## Crystals of space group P3m1: mean nearest-neighbour distance and effective electron mass

In this section we look at 17 crystals of space group P3m1, whose mean nearest-neighbour distance and effective electron mass were calculated with rSCAN in GPAW 26.7.0 and are given in the table below.

| crystal | mean nearest-neighbour distance (Å) | electron mass (mₑ) |
|---|---|---|
| HgZnTe2 | 2.70 | 0.05 |
| MgZn2S3 | 2.34 | 0.21 |
| Ga2CS | 2.08 | 0.39 |
| ZnCdTe2 | 2.70 | 0.10 |
| ZnHgS2 | 2.39 | 0.11 |
| AlGa3P4 | 2.37 | 0.30 |
| AlBSbP | 2.16 | 0.27 |
| Zn3Te2Se | 2.54 | 0.13 |
| B3AsP2 | 1.97 | 0.30 |
| YAlN2 | 1.98 | 0.27 |
| Al3AsP2 | 2.38 | 0.33 |
| MgZn2Te3 | 2.67 | 0.13 |
| In3AsP2 | 2.57 | 0.05 |
| Al6SbAs2P3 | 2.42 | 0.37 |
| Ga5InAs6 | 2.47 | 0.04 |
| B3Sb2As | 2.16 | 0.30 |
| MgHgS2 | 2.49 | 0.16 |

Although the mean nearest-neighbour distance of ZnHgS2, 2.39 Å, is close to that of Al3AsP2, 2.38 Å, the effective electron mass of the two is clearly different: 0.11 mₑ against 0.33 mₑ. We can see a general tendency here: where the mean nearest-neighbour distance is larger, the effective electron mass is mostly smaller. Al6SbAs2P3 is one case that doesn't fit. Its mean nearest-neighbour distance of 2.42 Å is larger than the 2.16 Å of AlBSbP. Its effective electron mass of 0.37 mₑ is larger than the 0.27 mₑ of AlBSbP. Another case of this kind is Al3AsP2 set beside YAlN2: the mean nearest-neighbour distance of Al3AsP2 is larger (2.38 Å versus 1.98 Å), whereas its effective electron mass is larger, 0.33 mₑ against 0.27 mₑ for YAlN2.